Band gap, electron affinity and ionisation energy across films that contain oxygen

For 6 films that contain oxygen I calculated the band gap, electron affinity and ionisation energy with PBE+D3(BJ), using CP2K 2026.2, and collected the results in the table below. Before these calculations, the structures had been relaxed with a different method, r2SCAN.

| crystal | crystal structure | film | band gap (eV) | electron affinity (eV) | ionisation energy (eV) |
|---|---|---|---|---|---|
| Ca4P2O(100) | I4/mmm | 9.0 Å | 1.0 | 2.0 | 2.938 |
| K2O(110) | antifluorite | 11.2 Å | 1.1 | 1.4 | 2.521 |
| SrBiClO2(100) | Cmcm | 11.4 Å | 1.5 | 4.3 | 5.816 |
| Zn2CuAs2O8(001) | P-1 | 12.6 Å | 2.1 | 5.6 | 7.687 |
| Mg2Ge3O8(100) | C2/m | 9.7 Å | 3.2 | 2.3 | 5.462 |
| Si2N2O(110) | Cmc2_1 | 4.7 Å | 3.4 | 3.4 | 6.792 |

Ionisation energy and band gap broadly move in the same direction in this set: a higher ionisation energy tends to come with a larger band gap. Compare Ca4P2O(100) with K2O(110). Although Ca4P2O(100) has the higher ionisation energy, 2.938 eV against 2.521 eV, its band gap of 1.0 eV is smaller than that of K2O(110), 1.1 eV. The band gap ranges from 1.0 eV for Ca4P2O(100) up to 3.4 eV for Si2N2O(110).